Computed minimum direct gaps across crystals of space group P4_32_12

Listed are 9 crystals of space group P4_32_12 together with their minimum direct gaps. The numbers come from calculations with r2SCAN, run in VASP 6.6.1. The mean atomic mass column is derived from the formula and is not a computed property.

```
crystal,minimum direct gap (eV),mean atomic mass (u)
CO2,7.535,14.67
SiO2,6.341,20.03
GeO2,3.941,34.88
CdP2,1.825,58.12
Na2Zn2O3,1.821,32.11
Cu2S,1.129,53.05
Ba3Sn2,0.793,129.88
Ge,0.730,72.63
Ag2S,0.198,82.60
```

The minimum direct gap spans a range from 0.198 eV for Ag2S up to 7.535 eV for CO2, which mark the smallest and largest values in the set. There is a general tendency for a larger minimum direct gap to go with a lower mean atomic mass. Do not expect it to hold for every pair. The trend does not hold for GeO2 compared with Na2Zn2O3. Although GeO2 has the larger minimum direct gap, 3.941 eV against 1.821 eV, its mean atomic mass of 34.88 u is higher than the 32.11 u of Na2Zn2O3.